### Crystals that contain aluminium: volume per atom and density

Calculated with PBE in the unnamed plane-wave code: volume per atom and density for 10 crystals that contain aluminium. The mean atomic mass column comes from the formula, not from the calculations.

```
crystal    structure  mean atomic mass (u)  volume per atom (Å³)  density (g/cm³)
Be2Al       P4_2/mmc                    15                  14.5             1.72
AlSnH4        P4/mmm                    25                  11.2             3.70
Ca4AlO         F-43m                    34                  31.2             1.80
ScAl3As4       P-6m2                    53                  21.9             4.03
Al3BAs4         P3m1                    49                  21.1             3.84
Al5Cu          P-6m2                    33                  15.7             3.50
AlN           P4/mmm                    20                  18.1             1.88
AlNi       CsCl type                    43                  12.1             5.88
TiBe14Al5         P1                    15                  10.9             2.35
Al3As2         Pn-3m                    46                  23.1             3.32
```

Of all entries, AlNi has the highest density, 5.88 g/cm³, and Be2Al the lowest density, 1.72 g/cm³. A higher density generally goes with a higher mean atomic mass here, though not in every case.

Compare AlSnH4 and Ca4AlO. AlSnH4 has a higher density (3.70 g/cm³ vs 1.80 g/cm³), but its mean atomic mass is lower: 25 u vs 34 u. Ca4AlO is less dense than AlSnH4 despite its heavier atoms. They take up more room: 31.2 Å³ per atom against 11.2 Å³.